### Table: elastic constant C13 and shear modulus of crystals of space group R-3m

The following table covers 7 crystals of space group R-3m. It shows their calculated elastic constant C13 and shear modulus, obtained with PBE+D3(BJ) in the unnamed plane-wave code. The mean atomic mass is not a calculated result. It follows directly from the formula of each crystal.

```
crystal	C13 (GPa)	mean atomic mass (u)	shear modulus (GPa)
Bi4Te3Se3	27	145.6	23.3
Bi2Te2S	25	141.0	23.0
Sb2Se3	25	96.1	26.2
InP	27	72.9	30.3
NaAsSe2	28	64.0	29.9
V2Mo2O11	27	31.3	31.6
AlP	38	29.0	43.2
```

For most crystals here, the shear modulus and the mean atomic mass change in opposite directions. A higher shear modulus usually comes with a lower mean atomic mass. The tendency does not hold everywhere. Take Bi4Te3Se3 and Bi2Te2S. The shear modulus of Bi4Te3Se3 is 23.3 GPa and that of Bi2Te2S is 23.0 GPa, so Bi4Te3Se3 has the higher shear modulus. Even so, the mean atomic mass of Bi4Te3Se3 is higher than that of Bi2Te2S, 145.6 u compared with 141.0 u. For the shear modulus, the two ends of the range are AlP and Bi2Te2S. AlP sits at the top with 43.2 GPa, and Bi2Te2S sits at the bottom with 23.0 GPa.